The calculations used LDA as implemented in CP2K 2026.2. They were carried out for 16 crystals of two elements. The table gives the resulting mean nearest-neighbour distance and density. The column of mean atomic mass was not calculated. It is derived from each formula.

| crystal | mean atomic mass (u) | mean nearest-neighbour distance (Å) | density (g/cm³) |
|---|---|---|---|
| Si11C (P3m1) | 27 | 2.22 | 2.474 |
| MgCl2 (fluorite) | 32 | 2.71 | 2.570 |
| GaSi11 (Cm) | 32 | 2.46 | 3.499 |
| Al7Co (Pmmm) | 31 | 2.60 | 3.620 |
| Sc2O3 (R-3c) | 28 | 2.04 | 4.091 |
| SnH4 (Cmcm) | 25 | 1.11 | 4.116 |
| Si5Ge7 (Cm) | 54 | 2.37 | 4.319 |
| SnS2 (CdI2 type) | 61 | 2.56 | 4.726 |
| LaI3 (R-3) | 130 | 3.13 | 4.825 |
| InSe (zinc blende) | 97 | 2.77 | 4.907 |
| NiS2 (Pa-3) | 41 | 2.16 | 4.992 |
| NiS (R3m) | 45 | 2.18 | 5.899 |
| Ge2C (P3m1) | 52 | 2.07 | 6.097 |
| SnSe2 (P6_3mc) | 92 | 2.70 | 6.236 |
| TiNi (P4/nmm) | 53 | 2.44 | 6.977 |
| Ag2Te (antifluorite) | 114 | 2.84 | 8.114 |

The table shows a tendency. A higher mean atomic mass usually comes with a higher density. Compare LaI3 with TiNi. LaI3 has the higher mean atomic mass of the two, 130 u against 53 u. Its density is still lower, 4.825 g/cm³ against 6.977 g/cm³. This pair is an exception. The heavier atoms of LaI3 would raise its density. Their larger volume lowers it more. The volumes per atom are 44.708 Å³ for LaI3 and 12.680 Å³ for TiNi. This accounts for LaI3 being the less dense crystal. Si5Ge7 and TiNi have nearly the same mean atomic mass, 54 u and 53 u. Their densities differ clearly, 4.319 g/cm³ against 6.977 g/cm³. Split the table into the 3 crystals that contain silicon and the others. The mean density is 3.431 g/cm³ in the first group. It is 5.167 g/cm³ in the second. No crystal in the table exceeds the density of Ag2Te, which is 8.114 g/cm³. None falls below that of Si11C, which is 2.474 g/cm³.